Calculated transverse speed of sound, bulk modulus, Young's modulus and elastic constant C11 of crystals that contain boron

The table lists the transverse speed of sound, bulk modulus, Young's modulus and elastic constant C11 of 8 crystals that contain boron, calculated with PBE in the unnamed code.

```json
[
  {"crystal": "AlBO3", "structure": "R-3c", "transverse speed of sound (km/s)": 6.21, "bulk modulus (GPa)": 202.8, "Young's modulus (GPa)": 330.43, "C11 (GPa)": 477},
  {"crystal": "GaBO3", "structure": "R-3c", "transverse speed of sound (km/s)": 4.54, "bulk modulus (GPa)": 183.8, "Young's modulus (GPa)": 250.76, "C11 (GPa)": 391},
  {"crystal": "ScBO3", "structure": "R-3c", "transverse speed of sound (km/s)": 4.84, "bulk modulus (GPa)": 159.7, "Young's modulus (GPa)": 202.74, "C11 (GPa)": 321},
  {"crystal": "ScAlB2N4", "structure": "P-42m", "transverse speed of sound (km/s)": 4.65, "bulk modulus (GPa)": 223.7, "Young's modulus (GPa)": 201.58, "C11 (GPa)": 297},
  {"crystal": "InBO3", "structure": "R-3c", "transverse speed of sound (km/s)": 3.57, "bulk modulus (GPa)": 149.2, "Young's modulus (GPa)": 176.16, "C11 (GPa)": 291},
  {"crystal": "Sc3InB", "structure": "Pm-3m", "transverse speed of sound (km/s)": 3.62, "bulk modulus (GPa)": 77.9, "Young's modulus (GPa)": 133.60, "C11 (GPa)": 161},
  {"crystal": "AlBSb2", "structure": "R3m", "transverse speed of sound (km/s)": 2.89, "bulk modulus (GPa)": 61.7, "Young's modulus (GPa)": 99.39, "C11 (GPa)": 111},
  {"crystal": "B2Te5", "structure": "I4/m", "transverse speed of sound (km/s)": 1.82, "bulk modulus (GPa)": 17.9, "Young's modulus (GPa)": 41.17, "C11 (GPa)": 43}
]
```

For elastic constant C11, the extremes were AlBO3 at 477 GPa and B2Te5 at 43 GPa. Ranking the crystals by Young's modulus gave the same sequence as ranking them by elastic constant C11, without exception.

The elastic constant C11 decreased steadily along AlBO3 477 GPa, GaBO3 391 GPa, InBO3 291 GPa, where only one element changed down its group. Across the table, the 4 crystals that contain oxygen had a mean elastic constant C11 of 370 GPa, and the others one of 153 GPa.